**Gap between filled and empty levels and defect formation energy across point defects in crystals that contain germanium**

Using VASP with LDA, we computed the gap between filled and empty levels and defect formation energy of 9 point defects in crystals that contain germanium. The table summarizes the results.

| crystal | crystal structure | defect | gap between filled and empty levels (eV) | defect formation energy (eV) |
|---|---|---|---|---|
| Si3Ge3N8 | P-6 | N interstitial, cell of 29 atoms | 0.62 | 4.440 |
| Tl4GeSnF12 | P-3m1 | Cu interstitial, cell of 37 atoms | 0.00 | 3.217 |
| Si4Ge3 | R3m | Si vacancy (site 5 of 8), cell of 41 atoms | 0.00 | 3.183 |
| Si4Ge5Sn | Cm | Ge interstitial, cell of 31 atoms | 0.17 | 2.869 |
| Si5GeN8 | Pm | Ge-on-Si antisite (site 2 of 5), cell of 28 atoms | 3.99 | 2.542 |
| Co4Si3Ge | R3 | Co vacancy (next to 6 Co, 1 Ge and 6 Si), cell of 31 atoms | 0.00 | 1.636 |
| Si3Ge4Sn | P-43m | Sn-on-Ge antisite, cell of 32 atoms | 0.18 | 0.366 |
| Si2Ge | P-3m1 | Si-on-Ge antisite, +1% biaxial strain in the (0001) plane, cell of 24 atoms | 0.39 | 0.077 |
| SiGe3 | P3m1 | Li interstitial, cell of 37 atoms | 0.00 | -0.094 |

No clear link between gap between filled and empty levels and defect formation energy appears in these data.

For the defect energies, atoms are exchanged with the pure elements, and every defect is neutral.